Calculated minimum direct gaps in crystals that contain germanium

Calculated minimum direct gaps are given here for 10 crystals that contain germanium. The method is HSE03, and the program is the unnamed code. These calculations start from structures relaxed with PBEsol. The mean atomic mass is taken from the formula, not from the calculations.

| crystal | structure | minimum direct gap (eV) | mean atomic mass (u) |
|---|---|---|---|
| Ca2GeO4 | I4/mmm | 5.32 | 31.0 |
| GeO2 | P6_222 | 4.97 | 34.9 |
| Ga2SiGeO7 | Cm | 4.76 | 32.0 |
| Ca2GeO4 | P6_3mc | 4.23 | 31.0 |
| ZrSiGe2O8 | Cmm2 | 3.86 | 32.7 |
| ZrTiGePbO6 | Pmm2 | 3.83 | 51.5 |
| SiGe5N8 | Pm | 3.79 | 35.9 |
| GeSn3O8 | I-42m | 2.53 | 46.4 |
| Ge3P2N2 | P2_1/m | 1.45 | 44.0 |
| Ge3P4 | P31c | 0.49 | 48.8 |

Where the minimum direct gap is larger, the mean atomic mass is usually lower. Compare ZrTiGePbO6 with Ge3P2N2. The minimum direct gap of ZrTiGePbO6 is larger: 3.83 eV against 1.45 eV. The mean atomic mass of ZrTiGePbO6 is higher: 51.5 u against 44.0 u.